## Formation energy and mean nearest-neighbour distance for a set of crystals that contain barium

The following table gives formation energy and mean nearest-neighbour distance for each of 11 crystals that contain barium, as calculated at the r2SCAN level in VASP.

| crystal | formation energy (eV/atom) | mean nearest-neighbour distance (Å) |
|---|---|---|
| BaSc2HfO6 (P4/mmm) | -3.16 | 2.138 |
| Ba2In2O5 (Ima2) | -2.35 | 2.218 |
| BaAu2Sn2 (P4/nmm) | -0.65 | 2.954 |
| Ba3Ge2Pb7 (C2/m) | -0.43 | 3.203 |
| Ba4TiSn3S12 (I4mm) | -1.37 | 2.557 |
| Ba2SrPbO (P4/mmm) | -1.57 | 2.915 |
| BaMg2P2 (P-3m1) | -1.11 | 2.754 |
| BaSrCu4O4 (I-4m2) | -1.53 | 1.976 |
| BaAg2GeSeS3 (Cm) | -0.91 | 2.455 |
| BaTi2PbO6 (P4mm) | -3.00 | 2.043 |
| BaSi2 (R-3m) | -0.36 | 2.737 |

There is a general tendency for the formation energy to be higher in crystals whose mean nearest-neighbour distance is larger. An exception is found in Ba2SrPbO and BaAg2GeSeS3. The mean nearest-neighbour distance is 2.915 Å for Ba2SrPbO and 2.455 Å for BaAg2GeSeS3, so Ba2SrPbO has the larger mean nearest-neighbour distance, while its formation energy, -1.57 eV/atom, is lower than that of BaAg2GeSeS3, -0.91 eV/atom. The mean nearest-neighbour distance ranges from 1.976 Å for BaSrCu4O4 to 3.203 Å for Ba3Ge2Pb7.